**Calculated band gap, surface energy and ionisation energy across films with (11-20) faces that contain phosphorus**

The table lists 11 films with (11-20) faces that contain phosphorus. For each one it gives the band gap, surface energy and ionisation energy. All values were calculated with LDA in VASP.

| crystal | crystal structure | film | band gap (eV) | surface energy (J/m²) | ionisation energy (eV) |
|---|---|---|---|---|---|
| Ga3SbAsP(11-20) | P3m1 | 4.0 Å | 1.41 | 0.6 | 5.4 |
| Al5AsP4(11-20) | R3m | 3.9 Å | 2.10 | 0.9 | 6.1 |
| Al2In3AsP4(11-20) | R3m | 8.1 Å | 1.25 | 0.8 | 5.6 |
| AlInSbP(11-20) | R3m | 8.4 Å | 0.87 | 0.5 | 5.2 |
| GaBP2(11-20) | R3m | 3.5 Å | 1.48 | 0.7 | 5.8 |
| InBP2(11-20) | R3m | 7.2 Å | 0.52 | 0.3 | 5.2 |
| Ga3AsP2(11-20) | P3m1 | 3.9 Å | 1.60 | 0.7 | 5.6 |
| Al3GaAsP3(11-20) | R3m | 3.9 Å | 1.96 | 0.8 | 6.0 |
| Al2GaP3(11-20) | P3m1 | 3.8 Å | 1.99 | 0.9 | 6.0 |
| Ga2In2As3P(11-20) | R3m | 4.1 Å | 1.53 | 0.6 | 5.4 |
| InCuPI(11-20) | R3m | 18.6 Å | 0.79 | 0.5 | 5.1 |

At the top for ionisation energy stands Al5AsP4(11-20), with 6.1 eV. At the bottom stands InCuPI(11-20), with 5.1 eV. Sort the crystals by surface energy, and the ionisation energy mostly climbs along with it. The tendency does not hold for Al2In3AsP4(11-20) and GaBP2(11-20). With 0.8 J/m² against 0.7 J/m², Al2In3AsP4(11-20) has the higher surface energy, but with 5.6 eV against 5.8 eV, its ionisation energy is lower.